### Results for crystals of four elements: calculated shear modulus, density and bulk modulus

Listed below are the shear modulus, density and bulk modulus of 6 crystals of four elements, as obtained from calculations at the PET-OMAD-S level with UPET. Calculations of this kind do not establish whether all of these crystals can be made, and some of them exist only on paper.

| crystal | structure | shear modulus (GPa) | density (g/cm³) | bulk modulus (GPa) |
|---|---|---|---|---|
| Zn4Te2SeS | Amm2 | 26 | 5.4 | 57 |
| Lu2Au2GeSn | P3m1 | 38 | 12.4 | 91 |
| Na3LiH8N4 | C2 | 6 | 1.4 | 14 |
| Al2Ag2SeS3 | C2 | 18 | 4.3 | 67 |
| In4B2AsP5 | Pm | 41 | 4.8 | 81 |
| ZrTiVN3 | P-3m1 | 130 | 6.5 | 263 |

Of all entries, Lu2Au2GeSn has the highest density and Na3LiH8N4 the lowest density, at 12.4 g/cm³ and 1.4 g/cm³ respectively. For most pairs of crystals in the table, the one with the higher bulk modulus also has the higher density. An exception is Al2Ag2SeS3. Its bulk modulus (67 GPa) is higher than that of Zn4Te2SeS (57 GPa), yet its density, 4.3 g/cm³, is lower than the 5.4 g/cm³ of Zn4Te2SeS.